# Results: change in volume per atom and density of states near the Fermi level for point defects in crystals that contain silicon

The table below lists the change in volume per atom and density of states near the Fermi level of 13 point defects in crystals that contain silicon, which I calculated with HSE06 in the unnamed plane-wave code.

```
crystal    crystal structure                      defect  change in volume (%)  DOS within 0.4 eV of the Fermi level (states/eV per atom)
Zr5Si3              P6_3/mcm  Nb-doped, cell of 32 atoms                  -0.9                                                        0.4
YSi2                I4_1/amd  Sb-doped, cell of 54 atoms                   2.0                                                        0.3
Sc2AlSi2              P4/mbm  Ge-doped, cell of 30 atoms                   0.1                                                        0.3
TaNb2SiC4               P3m1   N-doped, cell of 32 atoms                  -0.5                                                        0.3
CoSi2               fluorite                    12.5% Cd                   6.7                                                        0.3
BaSi2              CdI2 type                    5.56% Ta                  -2.4                                                        0.3
ZrCo2Si2              I4/mmm  Na-doped, cell of 25 atoms                   1.0                                                        0.3
TiSi2                   Fddd                    6.25% Mg                   0.8                                                        0.3
NiSi                   P2_13                    6.25% Sn                   2.9                                                        0.3
PtSi                    Pnma  In-doped, cell of 32 atoms                   2.3                                                        0.2
Pd2Si                  P-62m  Ga-doped, cell of 27 atoms                   0.7                                                        0.2
Pt2Si                  P-62m                    5.56% Ni                  -0.9                                                        0.1
FeSi               CsCl type  Sn-doped, cell of 32 atoms                   3.1                                                        0.1
```

I see no clear relation between density of states near the Fermi level and change in volume per atom in this table. CoSi2 with 12.5% Cd has the largest change in volume per atom in the table, 6.7 %, and BaSi2 with 5.56% Ta has the smallest change in volume per atom, -2.4 %.